Here we list mean nearest-neighbour distance and surface energy for 14 films that contain nitrogen. The calculations used MACE-MPA-0 and were run in MACE.

```
crystal        crystal structure    film  mean nearest-neighbour distance (Å)  surface energy (J/m²)
GaAlN2(100)               Pca2_1   5.4 Å                                 1.83                    1.6
Ti2N2O(010)               Cmc2_1   9.1 Å                                 1.84                    1.2
Ti2N(001)                 rutile   7.5 Å                                 2.00                    2.6
VWN2(100)                   Imm2   7.1 Å                                 2.04                    2.0
YSc4N5(100)                 C2/m   4.6 Å                                 2.04                    2.6
TaN(10-10)                 P-62m  11.9 Å                                 2.06                    1.7
Sn3N4(0001)               P6_3/m   3.4 Å                                 2.06                    0.8
HfTiCrN3(110)               I4mm   6.5 Å                                 2.07                    1.2
TaW2CN2(010)                Amm2   4.4 Å                                 2.08                    2.2
NbN(10-10)             NiAs type   5.1 Å                                 2.14                    1.8
Lu3InN4(010)                C2/m   6.7 Å                                 2.19                    1.8
HfN(110)               rock salt  12.7 Å                                 2.21                    2.4
ZrHfN2(110)               P4/mmm   9.1 Å                                 2.21                    1.4
Hf2CN(110)                P4/mmm   9.1 Å                                 2.23                    1.8
```

The mean nearest-neighbour distance does not follow the surface energy in any clear way in these data.